# Selected crystals of space group Cm that contain nitrogen: calculated volume per atom and density

The 13 crystals of space group Cm that contain nitrogen below are listed with their volume per atom and density, computed by PBE in VASP. The mean atomic mass is fixed by the formula and does not depend on the calculations.

```
crystal     mean atomic mass (u)  volume per atom (Å³)  density (g/cm³)
Zr2Hf3TiN6                  70.8                 11.54             10.2
Al3Ga2InN6                  34.9                 11.84              4.9
HfTa3Nb2N6                  82.6                 10.98             12.5
Ba2Ti2N3F3                  46.9                 15.18              5.1
B2SbN                       39.3                 12.81              5.1
Sc2Al3BN6                   22.1                 10.85              3.4
ZnIn4SnN6                   60.6                 15.37              6.5
Sc4GaB2N7                   26.4                 11.69              3.7
Ta3Nb3C2N4                  75.1                 11.78             10.6
AlGa2BN4                    29.2                  9.94              4.9
TaVCN                       64.5                 10.20             10.5
YAl2Ga2N5                   35.2                 10.49              5.6
AlGa2PN2                    37.6                 14.18              4.4
```

Extremes of density: maximum 12.5 g/cm³ (HfTa3Nb2N6), minimum 3.4 g/cm³ (Sc2Al3BN6). The table shows a broad positive relation between mean atomic mass and density: a higher mean atomic mass usually accompanies a higher density.

An exception is Ba2Ti2N3F3: its mean atomic mass is higher than that of YAl2Ga2N5 (46.9 u against 35.2 u), yet its density is lower (5.1 g/cm³ against 5.6 g/cm³). Volume per atom: 15.18 Å³ for Ba2Ti2N3F3, 10.49 Å³ for YAl2Ga2N5. The larger space taken by each atom accounts for the lower density of Ba2Ti2N3F3, despite its heavier atoms. For the 3 members that contain tantalum, the mean density is 11.2 g/cm³. For all other members it is 5.4 g/cm³. With PBE, volumes tend to come out slightly too large, and densities slightly too low.